Crystals of three elements: formation energy and mean nearest-neighbour distance

VASP calculations at the PBEsol level gave the formation energy and mean nearest-neighbour distance of 11 crystals of three elements shown in the table.

| crystal | formation energy (eV/atom) | mean nearest-neighbour distance (Å) |
|---|---|---|
| Sc2C3N6 (C2/m) | -0.754 | 1.3989 |
| ZnCu2O4 (I4_1/a) | -0.746 | 1.8772 |
| GaInO3 (P6_3/mmc) | -1.828 | 1.9920 |
| Mg3CdO4 (P3m1) | -2.255 | 1.9948 |
| Hf2N2O (P-3m1) | -2.250 | 2.1462 |
| PdPt7Se8 (Pm) | -0.286 | 2.4296 |
| CaCuP (P6_3/mmc) | -0.897 | 2.5402 |
| ZrMoSi4 (P2) | -0.588 | 2.5604 |
| VNiPt (Imm2) | -0.460 | 2.5748 |
| TiTaMo2 (Heusler) | -0.122 | 2.7403 |
| Ag3Pd3Sn2 (P-6m2) | -0.266 | 2.8378 |

With 2.8378 Å, Ag3Pd3Sn2 has the largest mean nearest-neighbour distance in the table, while Sc2C3N6 has the smallest, 1.3989 Å. The mean nearest-neighbour distance and the formation energy tend to increase together: crystals with a larger mean nearest-neighbour distance mostly have a higher formation energy. This does not hold for Mg3CdO4 and Sc2C3N6: Mg3CdO4 has the larger mean nearest-neighbour distance of the two, 1.9948 Å compared with 1.3989 Å, while its formation energy of -2.255 eV/atom is lower than the -0.754 eV/atom of Sc2C3N6.